I calculated the mean nearest-neighbour distance and bulk modulus of 8 crystals that contain mercury with SevenNet-l3i5+D3(BJ) in SevenNet, and the results are in the table below.

\begin{tabular}{lrrr}
\hline
crystal & structure & mean nearest-neighbour distance (Å) & bulk modulus (GPa) \\
\hline
Hg3Sb2S2Cl8 & C2/m & 2.521 & 26 \\
MgHgTeSe & R3m & 2.659 & 42 \\
MgHgSe2 & P6\_3mc & 2.606 & 45 \\
Zn3HgTe4 & P3m1 & 2.668 & 46 \\
Zn3CdHg2Se6 & Cm & 2.522 & 54 \\
Mg7HgSe2S6 & Cm & 2.457 & 56 \\
ZnHg5S6 & Pm & 2.480 & 58 \\
Mg4HgO5 & Immm & 2.094 & 156 \\
\hline
\end{tabular}

Of all the crystals here, Zn3HgTe4 has the largest mean nearest-neighbour distance (2.668 Å), while Mg4HgO5 has the smallest (2.094 Å). Looking down the columns, the crystals with the higher bulk modulus usually have the smaller mean nearest-neighbour distance. This does not hold for Zn3HgTe4 and Hg3Sb2S2Cl8. Although Zn3HgTe4 has a higher bulk modulus, 46 GPa against 26 GPa, its mean nearest-neighbour distance of 2.668 Å is larger than the 2.521 Å of Hg3Sb2S2Cl8.